Values of minimum direct gaps in crystals of two elements

Calculations with HSE06 in the unnamed plane-wave code supplied the minimum direct gaps of the 9 crystals of two elements shown in the table. The geometries used here come from an earlier relaxation with PBE+D3(BJ). The mean atomic mass is determined by the formula and is independent of the calculations.

| crystal | minimum direct gap (eV) | mean atomic mass (u) |
|---|---|---|
| ZrO2 (CdI2 type) | 6.07 | 41 |
| NbCl5 (I4/m) | 2.78 | 45 |
| HfSe2 (CdI2 type) | 2.17 | 112 |
| FeSe2 (Pnnm) | 2.09 | 71 |
| WSe2 (P6_3/mmc) | 2.08 | 114 |
| SiSe2 (CdI2 type) | 1.84 | 62 |
| ZrSe2 (CdI2 type) | 1.65 | 83 |
| SnSe2 (CdI2 type) | 1.57 | 92 |
| HgSe (P3_221) | 1.28 | 140 |

Where the minimum direct gap is larger, the mean atomic mass is usually lower. HfSe2 has a larger minimum direct gap than SiSe2 (2.17 eV against 1.84 eV), yet its mean atomic mass is higher, at 112 u against 62 u. The minimum direct gap hardly distinguishes FeSe2 from WSe2, at 2.09 eV and 2.08 eV, whereas the mean atomic mass differs clearly: 71 u against 114 u.